Calculations with CHGNet 0.3.0 in the chgnet package gave change in volume per atom and distance to the site's neighbours for 15 point defects in crystals that contain oxygen. The results are listed below.

```
crystal    crystal structure                      defect  change in volume (%)  mean distance to neighbours (Å)
ZnO              zinc blende  Te-doped, cell of 32 atoms                   5.4                           2.5024
TiVO3                    R3c                    12.5% Pb                   2.7                           2.4714
Mg3Zn2O5                R-3m  Br-doped, cell of 40 atoms                   5.9                           2.4535
LiVNiO4                 Cmcm  Pb-doped, cell of 28 atoms                   6.5                           2.4225
In2O3                   R-3c                    6.25% Au                   0.4                           2.3150
MgZnO2                  P3m1  La-doped, cell of 36 atoms                   3.2                           2.2793
HfO2                  Pca2_1                     12.5% N                   1.4                           2.1991
Mg2CdO3                I-4m2                      10% Cu                  −0.1                           2.0316
MgAlInO4                Imma  Ge-doped, cell of 28 atoms                   2.1                           2.0181
BaSrTi2O6               Amm2                     16.7% N                   1.2                           2.0094
TaNbO5                  Immm   W-doped, cell of 28 atoms                  −0.2                           1.9971
RuO2                  rutile                     6.25% N                   0.7                           1.9101
LuScSi2O7                 C2  Ga-doped, cell of 44 atoms                   1.4                           1.8429
CuO                   P6_3mc   B-doped, cell of 36 atoms                  −2.6                           1.4968
FeH4Cl2O2               C2/m                     12.5% N                  −0.1                           1.0252
```

- Sorted by distance to the site's neighbours, the crystals show a mostly rising change in volume per atom. A crystal with a larger distance to the site's neighbours usually has a larger change in volume per atom.
- Compare Mg2CdO3 with 10% Cu and Ga-doped LuScSi2O7. For Mg2CdO3 with 10% Cu, the distance to the site's neighbours is 2.0316 Å, for Ga-doped LuScSi2O7 it is 1.8429 Å. So the distance to the site's neighbours of Mg2CdO3 with 10% Cu is larger. But the change in volume per atom of Mg2CdO3 with 10% Cu, −0.1 %, is smaller than that of Ga-doped LuScSi2O7, 1.4 %.
- In2O3 with 6.25% Au and Ge-doped MgAlInO4 likewise do not follow the tendency. For In2O3 with 6.25% Au, the distance to the site's neighbours is 2.3150 Å. For Ge-doped MgAlInO4, it is 2.0181 Å. The change in volume per atom is 0.4 % for In2O3 with 6.25% Au and 2.1 % for Ge-doped MgAlInO4. So In2O3 with 6.25% Au has the larger distance to the site's neighbours, but its change in volume per atom is smaller.
- Pb-doped LiVNiO4 has the largest change in volume per atom in the table, 6.5 %. The smallest change in volume per atom belongs to B-doped CuO, with −2.6 %.
- The mean change in volume per atom is 4.8 % for the 3 crystals that contain zinc. It is 1.1 % for the rest.